### Values of band gap and ionisation energy for films with (11-20) faces that contain phosphorus

The table lists band gap and ionisation energy for 7 films with (11-20) faces that contain phosphorus. All values were calculated with PBEsol+D3(BJ) in GPAW. Relaxation of the structures was done separately, with r2SCAN.

```
crystal	crystal structure	film	band gap (eV)	ionisation energy (eV)
Al2InP3(11-20)	P3m1	4.0 Å	2.19	5.790
InP(11-20)	wurtzite	8.4 Å	1.45	5.401
InBP2(11-20)	R3m	3.6 Å	1.16	5.224
AlInSbP(11-20)	R3m	6.4 Å	0.43	5.039
Al2GaAs2P(11-20)	P3m1	5.9 Å	0.41	5.423
Ga2AsP(11-20)	R3m	5.9 Å	0.34	5.220
GaInSbP(11-20)	P3m1	6.3 Å	0.31	4.960
```

Where the band gap is larger, the ionisation energy is usually higher too. One exception is InBP2(11-20). Its band gap of 1.16 eV exceeds the 0.41 eV of Al2GaAs2P(11-20). Its ionisation energy, 5.224 eV, is nevertheless lower than the 5.423 eV of Al2GaAs2P(11-20). Of the crystals in the table, Al2InP3(11-20) has the largest band gap, at 2.19 eV. The smallest band gap belongs to GaInSbP(11-20), at 0.31 eV.